In what follows, 9 silicon vacancies are compared by their maximum shift of a host atom, maximum atomic spin moment, gap between filled and empty levels and defect formation energy, all calculated with PBEsol in the unnamed plane-wave code.

```
crystal   crystal structure                                      defect  max. shift of a host atom (Å)  max. spin moment of an atom (μB)  gap between filled and empty levels (eV)  defect formation energy (eV)
Si4SnC5                  Cm  Si vacancy (site 1 of 4), cell of 29 atoms                           0.25                             0.334                                     0.000                          8.12
Ge2SiN4                  Cc                Si vacancy, cell of 27 atoms                           0.23                             0.481                                     0.000                         10.40
ZnSiO3                   Cm  Si vacancy (5-fold site), cell of 29 atoms                           0.43                             0.505                                     0.000                         10.61
Si2N2O               Cmc2_1                Si vacancy, cell of 29 atoms                           0.24                             0.572                                     0.126                         13.29
SiCO4                    P2  Si vacancy (site 2 of 2), cell of 35 atoms                           0.36                             0.587                                     0.281                         14.55
Zn2SiO4               I-42d                Si vacancy, cell of 27 atoms                           0.38                             0.663                                     0.115                         14.74
Y2SiGeO7                 Cm                Si vacancy, cell of 54 atoms                           0.59                             1.072                                     0.260                         16.02
LuYSi2O7                 C2                Si vacancy, cell of 32 atoms                           0.64                             0.868                                     0.201                         16.03
SiO2                   Ima2                Si vacancy, cell of 35 atoms                           0.55                             0.721                                     0.378                         16.36
```

In general, a larger maximum atomic spin moment goes together with a higher defect formation energy, though not in every case. An exception appears with the Si vacancy in Y2SiGeO7 and the Si vacancy in SiO2. Although the Si vacancy in Y2SiGeO7 has the larger maximum atomic spin moment (1.072 μB against 0.721 μB), its defect formation energy of 16.02 eV is lower than the 16.36 eV of the Si vacancy in SiO2. At the top of the range in defect formation energy stands the Si vacancy in SiO2 with 16.36 eV, while the Si vacancy in Si4SnC5, with 8.12 eV, sits at the bottom.

Defect energies refer to neutral defects, with atoms exchanged with the pure elements.